### Calculated maximum zone-centre phonon frequency without LO shift, elastic constant C44 and mean nearest-neighbour distance of crystals of space group P6/mmm

Listed are 6 crystals of space group P6/mmm with their maximum zone-centre phonon frequency without LO shift, elastic constant C44 and mean nearest-neighbour distance, as calculated with PET-OMAD-S in UPET.

| crystal | max. phonon at Γ, no LO shift (cm⁻¹) | C44 (GPa) | mean nearest-neighbour distance (Å) |
|---|---|---|---|
| TiB2 | 886 | 239 | 1.95 |
| ScNbB4 | 786 | 216 | 2.01 |
| HfB2 | 764 | 221 | 2.04 |
| ZrB2 | 740 | 223 | 2.06 |
| LaCu5 | 239 | 29 | 2.58 |
| SrGa2Ag3 | 191 | 28 | 2.79 |

In most cases the elastic constant C44 is lower where the mean nearest-neighbour distance is larger. Although the mean nearest-neighbour distance of ZrB2 is larger than that of ScNbB4 (2.06 Å against 2.01 Å), its elastic constant C44 is higher (223 GPa against 216 GPa). Among these crystals the elastic constant C44 is highest for TiB2 (239 GPa) and lowest for SrGa2Ag3 (28 GPa).